**The change in volume per atom and distance to the site's neighbours of point defects in crystals that contain antimony**

The following table lists 10 point defects in crystals that contain antimony together with their change in volume per atom and distance to the site's neighbours, values that were obtained from PBE+D4 calculations carried out in CP2K.

| crystal | crystal structure | defect | change in volume (%) | mean distance to neighbours (Å) |
|---|---|---|---|---|
| BiSb3Te6 | R3m | 16.7% P | -7.6 | 2.7426 |
| BiSbTe3 | R-3m | 5.56% P | -2.1 | 2.6688 |
| AlGaInSb3 | P3m1 | As-doped, cell of 24 atoms | -1.7 | 2.5467 |
| Al4BSbAs4 | Cm | 12.5% Zn | -0.7 | 2.4411 |
| Al4Ga2Sb3As3 | Cm | 11.1% Se | -0.6 | 2.5697 |
| Ga2In2SbAs3 | Pm | Cd-doped, cell of 32 atoms | -0.5 | 2.6711 |
| GaAlSb2 | P3m1 | 11.1% Si | 0.2 | 2.6462 |
| SbSBr | Pnma | As-doped, cell of 24 atoms | 0.6 | 2.7366 |
| AlInSbP | R3m | 14.3% S | 1.1 | 2.6144 |
| AlIn2SbP2 | P3m1 | Te-doped, cell of 24 atoms | 3.5 | 2.8251 |

The largest change in volume per atom in the table is found for Te-doped AlIn2SbP2, namely 3.5 %, and the smallest for BiSb3Te6 with 16.7% P, namely -7.6 %. In this table, the change in volume per atom and the distance to the site's neighbours do not appear to be related in any clear way. Averaging the change in volume per atom separately gives 0.3 % for the 6 crystals that contain aluminium and -2.4 % for the rest of the table.